Calculated volume per atom and density of crystals of space group R-3m

For each of 14 crystals of space group R-3m, the volume per atom and density were calculated using SCAN as implemented in VASP 6.6.1, and the results are collected in the following table.

\begin{tabular}{lrr}
\hline
crystal & volume per atom (Å³) & density (g/cm³) \\
\hline
K4ZnP2 & 33.77 & 1.99 \\
B6O & 7.27 & 2.64 \\
NaNbN2 & 11.98 & 4.99 \\
AlSb & 22.23 & 5.56 \\
ScGaN2 & 10.37 & 5.71 \\
InCuO2 & 13.67 & 6.39 \\
Sb & 30.07 & 6.72 \\
Zr5C2N3 & 12.45 & 6.97 \\
VMoC2 & 9.60 & 7.39 \\
Li2MgMnPd4 & 13.99 & 7.70 \\
InPb & 28.78 & 9.29 \\
Zr2Hf2TiN5 & 11.29 & 9.67 \\
Al2Ni5Pt & 11.48 & 9.81 \\
Hf8C5 & 14.93 & 12.73 \\
\hline
\end{tabular}

- The density and the volume per atom do not appear to be correlated in any obvious way for these crystals.
- If the mean atomic mass is expressed in u and the volume per atom in Å³, their quotient multiplied by 1.6605 gives the density in g/cm³.
- Of the crystals listed, 3 contain carbon. Their density averages 9.03 g/cm³, whereas the remaining crystals average 6.41 g/cm³.
- The values of density span the interval between 1.99 g/cm³, for K4ZnP2, and 12.73 g/cm³, for Hf8C5.